### Table of lattice parameter c and density across crystals of space group Pnnm

This memo covers 6 crystals of space group Pnnm. Their lattice parameter c and density come from optB88-vdW calculations run in SIESTA 5.4.2 and are given in the table that follows.

\begin{tabular}{lrr}
\hline
crystal & c (Å) & density (g/cm³) \\
\hline
CaCl2 & 4.1624 & 2.2 \\
Ag2B & 3.7070 & 8.1 \\
LaAuO2 & 3.8487 & 8.9 \\
Rh2B & 3.1663 & 9.8 \\
OsSb2 & 3.2964 & 10.5 \\
Pt2B & 3.2904 & 16.5 \\
\hline
\end{tabular}

The table shows an inverse tendency between lattice parameter c and density. A larger lattice parameter c mostly comes with a lower density. LaAuO2 and Ag2B go against this tendency. The lattice parameter c of LaAuO2 (3.8487 Å) is larger than that of Ag2B (3.7070 Å), yet its density (8.9 g/cm³) is higher than the density of Ag2B (8.1 g/cm³). The density spans a range from 2.2 g/cm³ for CaCl2 up to 16.5 g/cm³ for Pt2B.